Calculated shear modulus and minimum optical phonon frequency of crystals of space group Cmmm

For this exercise we take 8 crystals of space group Cmmm and tabulate their shear modulus and minimum optical phonon frequency. Every value was calculated with PET-OMat-S, using UPET.

```
crystal     shear modulus (GPa)  min. optical phonon at Γ (cm⁻¹)
VNCl                      66.81                           -427.3
GdGa2Fe                   38.11                             57.3
MnSnO4                    75.83                             77.1
CoNi2RuSi8                43.29                             85.4
MnGeO4                    65.36                             90.2
FeSiGe                    80.40                             99.8
TiW2MoSi8                145.84                            102.5
MnSiO4                   123.14                            131.6
```

As a general tendency, where the minimum optical phonon frequency is higher, the shear modulus is higher too. Compare CoNi2RuSi8 with VNCl: CoNi2RuSi8 has the higher minimum optical phonon frequency, 85.4 cm⁻¹ as against -427.3 cm⁻¹, and yet its shear modulus (43.29 GPa) is lower than that of VNCl (66.81 GPa).

Likewise, MnGeO4 has a higher minimum optical phonon frequency than MnSnO4 (90.2 cm⁻¹ and 77.1 cm⁻¹ respectively), while its shear modulus is lower (65.36 GPa and 75.83 GPa). Down one group of the periodic table the minimum optical phonon frequency falls at every step: MnSiO4 131.6 cm⁻¹, MnGeO4 90.2 cm⁻¹, MnSnO4 77.1 cm⁻¹. Look first at the sign of each phonon frequency in the table. A minus sign marks an imaginary frequency, and one such frequency is enough to show that the structure is not stable in this form.